### Crystals of space group Cm compared by band gaps

Calculations with PBEsol+D3 in SIESTA give the band gaps of 10 crystals of space group Cm, collected in the table below. Structural relaxation was done beforehand, with PBEsol. Unlike the other columns, the mean atomic mass needs no calculation, since the formula alone fixes it.

```
crystal     band gap (eV)  mean atomic mass (u)
AlGaIn2As4            0.3                 78.25
AlGaSe3               0.8                 66.72
Al3B2SbAs4            0.0                 52.40
Al2GaSbP2             0.7                 51.23
Al5As4P               1.4                 46.56
Al2GaAsP2             1.4                 43.43
Al3Ga2InP6            1.4                 43.42
AlGaS3                1.2                 38.58
Al2GaN3               3.4                 27.62
Mg2Al3GaO8            3.4                 23.38
```

By and large, the larger the band gap, the lower the mean atomic mass. Not every pair fits. With a band gap of 1.4 eV, Al5As4P is ahead of AlGaS3 at 1.2 eV, but its mean atomic mass of 46.56 u is higher than the 38.58 u of AlGaS3. On average, the band gap comes to 0.8 eV for the 4 crystals that contain arsenic, and to 1.8 eV for the rest.